Calculations with PBE in the unnamed plane-wave code give the maximum shift of a host atom, maximum atomic spin moment and defect formation energy of the 12 point defects in crystals that contain nitrogen shown in the table.

<table>
<tr><th>crystal</th><th>crystal structure</th><th>defect</th><th>max. shift of a host atom (Å)</th><th>max. spin moment of an atom (μB)</th><th>defect formation energy (eV)</th></tr>
<tr><td>ZrHfCrN3</td><td>P3m1</td><td>N vacancy (next to 3 Cr and 3 Hf), cell of 35 atoms</td><td>0.1</td><td>1.893</td><td>1.98</td></tr>
<tr><td>AlN</td><td>P6_3/mmc</td><td>N vacancy, cell of 47 atoms</td><td>0.1</td><td>0.029</td><td>2.85</td></tr>
<tr><td>SrLiN</td><td>P4_2/mmc</td><td>N vacancy, cell of 23 atoms</td><td>0.1</td><td>0.025</td><td>2.18</td></tr>
<tr><td>Sc3Al2GaN6</td><td>R3</td><td>Sc vacancy, cell of 23 atoms</td><td>0.2</td><td>0.533</td><td>9.63</td></tr>
<tr><td>Si5GeN8</td><td>I-4</td><td>Si vacancy (site 1 of 2), cell of 27 atoms</td><td>0.2</td><td>0.455</td><td>10.12</td></tr>
<tr><td>YSc4N5</td><td>C2/m</td><td>Sc vacancy (site 2 of 2), cell of 49 atoms</td><td>0.2</td><td>0.160</td><td>8.93</td></tr>
<tr><td>InAlN2</td><td>Cm</td><td>In vacancy (site 3 of 3), cell of 35 atoms</td><td>0.2</td><td>0.564</td><td>5.47</td></tr>
<tr><td>Si3Ge3N8</td><td>Pm</td><td>Si vacancy (site 2 of 3), cell of 27 atoms</td><td>0.2</td><td>0.615</td><td>11.02</td></tr>
<tr><td>ZnAl6SiN8</td><td>Pm</td><td>Al vacancy (site 1 of 4), cell of 31 atoms</td><td>0.3</td><td>0.531</td><td>8.80</td></tr>
<tr><td>AlGaIn2N4</td><td>Pm</td><td>Al vacancy, cell of 31 atoms</td><td>0.4</td><td>0.478</td><td>8.82</td></tr>
<tr><td>YSc2Al2InN6</td><td>P1</td><td>Sc vacancy (site 2 of 2), cell of 35 atoms</td><td>0.5</td><td>0.509</td><td>9.06</td></tr>
<tr><td>In5BN6</td><td>Cm</td><td>N interstitial, cell of 37 atoms</td><td>0.8</td><td>0.252</td><td>2.10</td></tr>
</table>

Reading down the maximum atomic spin moment column, the largest value is that of the N vacancy in ZrHfCrN3, 1.893 μB, and the smallest value is that of the N vacancy in SrLiN, 0.025 μB. Plotting the defect formation energy against the maximum atomic spin moment for these entries gives no recognizable trend. All defects are taken as neutral. Their energies are given for exchange of atoms with the pure elements.